**Table of minimum direct gaps for crystals of space group P4/nmm**

For 10 crystals of space group P4/nmm, we calculated the minimum direct gaps with HSE06, using the unnamed plane-wave code, and collect the results in the following table. The geometries entering these calculations come from a prior relaxation with PBEsol. The mean atomic mass is given for reference. It depends only on the formula and was not computed.

```
crystal     minimum direct gap (eV)  mean atomic mass (u)
NaAgSe                         0.98                 69.94
NaCuSe                         1.27                 55.17
CaLiBi                         1.34                 85.33
NaZnP                          1.81                 39.78
CsNaSe                         2.45                 78.29
BaSrHfTiO6                     3.33                 54.73
KLiSe                          3.66                 41.67
KLaTiO4                        4.26                 41.41
PbClF                          4.63                 87.22
KLaZrO4                        5.19                 47.60
```

The minimum direct gap is largest for KLaZrO4 (5.19 eV) and smallest for NaAgSe (0.98 eV). The mean atomic mass does not follow the minimum direct gap in any obvious way here. If the table is split into the 3 crystals that contain potassium and the others, the mean minimum direct gap is 4.37 eV for the first group and 2.26 eV for the second.